We calculated the electron affinity, band gap and ionisation energy of 12 films with (001) faces with PBEsol, running the calculations in GPAW 26.7.0. The table gathers the results.

| crystal | crystal structure | film | electron affinity (eV) | band gap (eV) | ionisation energy (eV) |
|---|---|---|---|---|---|
| KCl(001) | rock salt | 6.2 Å | 1.23 | 5.0 | 6.3 |
| NaCl(001) | – | 14 Å, Na at the surface | 1.68 | 5.0 | 6.7 |
| MgF2(001) | rutile | 7.6 Å | 1.76 | 6.0 | 7.8 |
| NaClO4(001) | Cmcm | 10.7 Å | 1.94 | 5.6 | 7.6 |
| LaLuO3(001) | Pnma | 8.7 Å | 1.94 | 3.3 | 5.2 |
| Rb2CaH3Br(001) | – | 15 Å, Br at the surface | 2.40 | 3.4 | 5.8 |
| Zn2Te3O8(001) | C2/c | 17.3 Å | 2.59 | 3.3 | 5.9 |
| LuNbO4(001) | P2/c | 7.8 Å | 3.81 | 3.5 | 7.3 |
| Sn(001) | diamond | 6.5 Å, H-capped | 3.86 | 1.2 | 5.0 |
| TiO2(001) | – | 7 Å, Ti at the surface | 4.25 | 1.4 | 5.7 |
| AgP2(001) | P2_1/c | 14.2 Å | 5.00 | 0.2 | 5.2 |
| Ti3SeO5(001) | – | 14 Å, Se at the surface | 5.09 | 1.6 | 6.7 |

The highest ionisation energy belongs to MgF2(001) (7.8 eV), the lowest to Sn(001) (5.0 eV). In this table, band gap and ionisation energy tend to move in the same direction, with a larger band gap in most cases pairing with a higher ionisation energy. Not every pair follows this rule. Rb2CaH3Br(001) has a larger band gap than Ti3SeO5(001) (3.4 eV against 1.6 eV), yet its ionisation energy is lower: 5.8 eV against 6.7 eV.